# Calculated change in volume per atom and distance to the site's neighbours for point defects in crystals that contain carbon

The table below lists the change in volume per atom and distance to the site's neighbours of 15 point defects in crystals that contain carbon, all calculated with MACE-MPA-0 in MACE 0.3.16.

```json
[
  {"crystal": "Al2Fe3Mo3C2", "crystal structure": "P-4m2", "defect": "8.33% Cr", "change in volume (%)": -2.2, "mean distance to neighbours (Å)": 1.8693},
  {"crystal": "Ge5C", "crystal structure": "P-62m", "defect": "16.7% As", "change in volume (%)": 3.2, "mean distance to neighbours (Å)": 1.9449},
  {"crystal": "TiCrC2", "crystal structure": "R-3m", "defect": "Fe-doped, cell of 28 atoms", "change in volume (%)": 0.1, "mean distance to neighbours (Å)": 2.0057},
  {"crystal": "Si2GeSnC2", "crystal structure": "P3m1", "defect": "25% As", "change in volume (%)": -2.6, "mean distance to neighbours (Å)": 2.0799},
  {"crystal": "CrMoC2", "crystal structure": "P6_3/mmc", "defect": "Cu-doped, cell of 32 atoms", "change in volume (%)": 0.2, "mean distance to neighbours (Å)": 2.1487},
  {"crystal": "ZrTi2VC4", "crystal structure": "Pmmm", "defect": "Nb-doped, cell of 32 atoms", "change in volume (%)": 1.7, "mean distance to neighbours (Å)": 2.2008},
  {"crystal": "TaC", "crystal structure": "WC type", "defect": "Mo-doped, cell of 36 atoms", "change in volume (%)": -0.6, "mean distance to neighbours (Å)": 2.2523},
  {"crystal": "HfTaC2", "crystal structure": "R-3m", "defect": "12.5% N", "change in volume (%)": -0.8, "mean distance to neighbours (Å)": 2.2839},
  {"crystal": "Ti5C2N3", "crystal structure": "C2/m", "defect": "P-doped, cell of 30 atoms", "change in volume (%)": 2.9, "mean distance to neighbours (Å)": 2.3014},
  {"crystal": "TaCr3CN3", "crystal structure": "P3m1", "defect": "P-doped, cell of 32 atoms", "change in volume (%)": 2.4, "mean distance to neighbours (Å)": 2.3562},
  {"crystal": "Si8Ge7C", "crystal structure": "Amm2", "defect": "7.14% As", "change in volume (%)": -0.3, "mean distance to neighbours (Å)": 2.4405},
  {"crystal": "Ta3AlC2", "crystal structure": "P6_3/mmc", "defect": "Si-doped, cell of 48 atoms", "change in volume (%)": -0.2, "mean distance to neighbours (Å)": 2.9407},
  {"crystal": "Ti4AlCdC2", "crystal structure": "P-6m2", "defect": "Zn-doped, cell of 32 atoms", "change in volume (%)": 0.2, "mean distance to neighbours (Å)": 2.9774},
  {"crystal": "Ti2AlC", "crystal structure": "P6_3/mmc", "defect": "12.5% Sn", "change in volume (%)": 0.9, "mean distance to neighbours (Å)": 2.9902},
  {"crystal": "Ti2SnC", "crystal structure": "P6_3/mmc", "defect": "Sb-doped, cell of 32 atoms", "change in volume (%)": -0.1, "mean distance to neighbours (Å)": 3.0717}
]
```

Of the crystals in the table, Sb-doped Ti2SnC has the largest distance to the site's neighbours, 3.0717 Å, and Al2Fe3Mo3C2 with 8.33% Cr has the smallest, 1.8693 Å. Knowing the change in volume per atom of a crystal here tells us little about its distance to the site's neighbours. The 4 crystals that contain aluminium have a mean distance to the site's neighbours of 2.6944 Å, the others one of 2.2805 Å.